This table collects calculated substitution energy, change in volume per atom and distance to the site's neighbours for 9 indium-doped crystals. The method throughout is PET-OMat-S+D3(BJ), and the program is UPET.

| crystal | crystal structure | defect | substitution energy (eV) | change in volume (%) | mean distance to neighbours (Å) |
|---|---|---|---|---|---|
| CoSi | P2_13 | In-doped, cell of 32 atoms | 2.740 | 2.9 | 2.6187 |
| Ga2SeS | P-6m2 | In-doped, cell of 32 atoms | 0.400 | 1.3 | 2.5961 |
| MgCu2SiS4 | Pmn2_1 | In-doped, cell of 32 atoms | 0.852 | 2.8 | 2.4380 |
| HfSiC2 | P3m1 | In-doped, cell of 36 atoms | 2.035 | 2.4 | 2.2433 |
| ZnSnO3 | R32 | In-doped, cell of 40 atoms | 1.398 | 0.5 | 2.1935 |
| HfTiO4 | I-4m2 | In-doped, cell of 30 atoms | 7.566 | 1.1 | 2.1538 |
| BaTiO3 | R3m | In-doped, cell of 35 atoms | 5.873 | 1.9 | 2.1445 |
| ZrO2 | P4_2/nmc | In-doped, cell of 24 atoms | 7.842 | 1.4 | 2.1357 |
| Ge2SiN4 | P1 | In-doped, cell of 28 atoms | 2.610 | 3.0 | 2.0585 |

In this table the change in volume per atom and the distance to the site's neighbours show no clear relation to each other.